Entries: 8 sheets that contain sulfur. For each, minimum direct gap, electron affinity and mean nearest-neighbour distance as calculated with PBEsol (VASP 6.6.1).

```
crystal	minimum direct gap (eV)	electron affinity (eV)	mean nearest-neighbour distance (Å)
Sr3SO6	2.65	1.58	1.883
BePS3	2.03	3.99	2.102
CdSnAs2S6	1.47	4.61	2.301
VReS4	1.43	4.37	2.332
BiPS3	0.93	4.87	2.346
Hf2TiSe3S3	0.66	5.32	2.494
CdBi2S4	1.53	5.13	2.709
Bi2Sb2Te5S	0.96	4.46	2.964
```

In most rows a larger mean nearest-neighbour distance goes with a larger electron affinity. Exception: Bi2Sb2Te5S has the larger mean nearest-neighbour distance (2.964 Å vs 2.346 Å for BiPS3), but its electron affinity is smaller (4.46 eV vs 4.87 eV). Range of mean nearest-neighbour distance: from 1.883 Å for Sr3SO6 to 2.964 Å for Bi2Sb2Te5S.